**The volume per atom and band gap of crystals of space group P222_1 from calculation**

Gathered in the table are 9 crystals of space group P222_1, together with their volume per atom and band gap as calculated with VASP using PBEsol. The mean atomic mass requires no calculation, since it is fixed by the formula of each crystal.

| crystal | volume per atom (Å³) | mean atomic mass (u) | band gap (eV) |
|---|---|---|---|
| AuPdSn4Bi4 | 26.23 | 161.4 | 0.00 |
| GaInAu2S4 | 22.13 | 88.3 | 0.00 |
| GaInAsP | 23.95 | 72.6 | 0.33 |
| Mg4HfTiSe8 | 23.80 | 68.2 | 0.61 |
| InBAsP | 18.74 | 57.9 | 0.00 |
| GeSnS4 | 25.42 | 53.3 | 2.06 |
| ScInCu2S4 | 20.53 | 51.9 | 0.90 |
| ZrHfSiO6 | 20.68 | 43.8 | 4.72 |
| BC2N | 5.83 | 12.2 | 1.99 |

The data suggest that the mean atomic mass is generally higher in crystals whose volume per atom is larger. A counterexample is provided by GeSnS4, whose volume per atom is larger than that of GaInAu2S4 (25.42 Å³ against 22.13 Å³) while its mean atomic mass is lower (53.3 u against 88.3 u). Of the crystals in the table, AuPdSn4Bi4 has the largest volume per atom, at 26.23 Å³, while BC2N has the smallest, at 5.83 Å³.